The formation energies given here for 7 crystals that contain carbon are calculated values, obtained with PBE in CP2K. Unlike the other columns, the mean atomic mass is derived directly from the formula rather than calculated.

```
crystal   structure  formation energy (eV/atom)  mean atomic mass (u)
Si5Ge2C5         Cm                       0.588                  28.8
Si16GeC3         P1                       0.153                  27.9
TaSi7C8        P3m1                      -0.151                  29.6
ZrTa5C6       P-3m1                      -0.777                  89.0
HfV5CN5        P3m1                      -0.975                  42.9
ScTiCN          R3m                      -1.299                  29.7
Hf5CN4         R-3m                      -1.706                  96.0
```

With 0.588 eV/atom, the formation energy of Si5Ge2C5 is the highest in the table. That of Hf5CN4, -1.706 eV/atom, is the lowest. A higher mean atomic mass is in general accompanied by a lower formation energy. One departure is seen for ZrTa5C6, whose mean atomic mass of 89.0 u is higher than the 29.7 u of ScTiCN, while its formation energy of -0.777 eV/atom is higher than the -1.299 eV/atom of ScTiCN.